### The volume per atom, effective electron mass and band gap of crystals that contain magnesium, as calculated

The table lists volume per atom, effective electron mass and band gap for 7 crystals that contain magnesium. I calculated every value with PBEsol, running SIESTA 5.4.2.

```
crystal       structure  volume per atom (Å³)  electron mass (mₑ)  band gap (eV)
MgCd3TeSe3         P3m1                  29.6               0.086          0.703
Mg2Zn5CdSe8         R3m                  24.5               0.106          1.089
MgPbSeS            P3m1                  30.6               0.740          1.110
MgZn5Te6           P3m1                  29.6               0.092          1.326
Mg2ZnSnO4          I4mm                  11.7               0.293          1.524
Mg3Zn3Se2S4        P3m1                  22.6               0.173          1.849
Mg2Sc2AlGaO8         Pm                  11.1               0.436          3.542
```

In terms of band gap, the range runs from 0.703 eV for MgCd3TeSe3 up to 3.542 eV for Mg2Sc2AlGaO8. On the whole, the volume per atom falls as the band gap rises in this table.

Against this, MgPbSeS has a larger band gap than MgCd3TeSe3 (1.110 eV against 0.703 eV), while its volume per atom is larger: 30.6 Å³ against 29.6 Å³. A mean band gap of 1.188 eV holds for the 4 crystals that contain selenium, compared with 2.131 eV for the others.